Calculated effective hole mass and band gap for crystals that contain selenium

This log entry collects the effective hole mass and band gap of 7 crystals that contain selenium, calculated at the PBEsol level in GPAW 26.7.0. Before these calculations, all crystal structures had been relaxed with PBE.

| crystal | structure | hole mass (mₑ) | band gap (eV) |
|---|---|---|---|
| ZnCd2TeSe2 | Imm2 | 0.111 | 0.3 |
| Ge6SnTe6Se | Cm | 0.279 | 0.4 |
| Mg5ZnSe6 | Cmmm | 0.491 | 0.6 |
| MgBeSe2 | P6_3mc | 0.524 | 2.5 |
| MgGa2Se4 | I-42m | 0.683 | 1.0 |
| Tl3AsSeS2 | Cm | 0.706 | 1.0 |
| NaLi2TiCuSe4 | P-42m | 1.062 | 1.5 |

Looking down the effective hole mass column, the values run from 0.111 mₑ for ZnCd2TeSe2 to 1.062 mₑ for NaLi2TiCuSe4. Crystals with a larger effective hole mass tend to have a larger band gap as well, though not in every case. Compared with MgBeSe2, Tl3AsSeS2 has a larger effective hole mass, 0.706 mₑ against 0.524 mₑ, and nevertheless a smaller band gap, 1.0 eV against 2.5 eV.